Here you'll find 14 crystals of three elements. For each, the elastic constant C11 and transverse speed of sound were calculated with PET-OMat-S in UPET 0.3.1.

```
crystal,C11 (GPa),transverse speed of sound (km/s)
Al2CO (R-3m),354.9,5.95
ZrSiS (P4/nmm),263.9,4.33
Al2AsP (R3m),138.4,3.78
FeCo2Pd (P4mm),275.6,2.71
Ti4Ir7Ge6 (Im-3m),325.1,2.62
Ni2RuSi6 (P-3m1),187.6,2.48
TaPt2Mo5 (P-4m2),393.1,2.35
TaIrSn (half-Heusler),280.0,2.25
ScAuGe (half-Heusler),127.9,2.06
BaAg2Se2 (I4/mmm),81.3,1.62
LiVTe2 (R-3m),56.4,1.56
In4NiCu7 (P-3m1),170.2,1.45
InCuSn2 (P-3m1),67.9,1.33
In2NiSn (P4/mmm),87.0,0.95
```

There is a general tendency here: the transverse speed of sound is mostly higher where the elastic constant C11 is higher. TaPt2Mo5 doesn't follow this tendency: its elastic constant C11 is higher than that of ZrSiS (393.1 GPa against 263.9 GPa), yet its transverse speed of sound is lower (2.35 km/s against 4.33 km/s). The 3 crystals that contain indium have a mean elastic constant C11 of 108.4 GPa, the others one of 225.8 GPa.